**Table of elastic constant C13 and mean nearest-neighbour distance for crystals of space group I-4m2**

Listed here are 12 crystals of space group I-4m2 together with their elastic constant C13 and mean nearest-neighbour distance, each obtained from a SevenNet-0 calculation in SevenNet.

```
crystal      C13 (GPa)  mean nearest-neighbour distance (Å)
HfSi2SnO8       142.23                                1.725
Ti2SiGeO8       156.31                                1.746
Hf2SiGeO8       133.88                                1.772
Zr2SiGeO8       129.46                                1.779
SnSiO4          146.89                                1.848
La2Ti3MnO10     101.95                                1.998
Ga5AsP4          55.31                                2.394
ZrSi4Ge5         68.14                                2.436
ErMnCoSi2       114.19                                2.453
CaMnIrP2         90.56                                2.489
AlGa2Sb2As       36.77                                2.776
GaIn4Bi3As2      33.70                                2.781
```

Where the mean nearest-neighbour distance is larger, the elastic constant C13 is mostly lower. For SnSiO4 (mean nearest-neighbour distance 1.848 Å, elastic constant C13 146.89 GPa) and Hf2SiGeO8 (mean nearest-neighbour distance 1.772 Å, elastic constant C13 133.88 GPa), the tendency fails: the larger mean nearest-neighbour distance belongs to SnSiO4, yet its elastic constant C13 is higher. Averaged over the 3 crystals that contain arsenic, the elastic constant C13 is 41.93 GPa, compared with 120.40 GPa for the rest.